## Computed values of Young's modulus and band gap in crystals that contain lithium

Below are Young's modulus and band gap for 7 crystals that contain lithium. Every value is a calculated result. The calculations used PBE and were run in VASP.

| crystal | structure | Young's modulus (GPa) | band gap (eV) |
|---|---|---|---|
| Na2Li4CdCl8 | I4/mmm | 32.32 | 4.161 |
| Li3N | P6/mmm | 85.53 | 1.064 |
| Li3AlGa2O6 | P31m | 112.59 | 1.025 |
| LiCuHgI4 | P222 | 16.70 | 0.691 |
| Li2TlPb | Heusler | 30.75 | 0.000 |
| Li3Ag | Fm-3m | 21.22 | 0.000 |
| Na3Li | Fm-3m | 8.66 | 0.000 |

As a rule, the Young's modulus is higher in crystals whose band gap is larger. Compare Na2Li4CdCl8 with Li3AlGa2O6. The band gap is 4.161 eV for Na2Li4CdCl8 and 1.025 eV for Li3AlGa2O6, so it is larger for Na2Li4CdCl8. The Young's modulus is 32.32 GPa for Na2Li4CdCl8 and 112.59 GPa for Li3AlGa2O6, which is lower for Na2Li4CdCl8. Whether each crystal can be made is not determined by calculations of this kind. Some are known only on paper.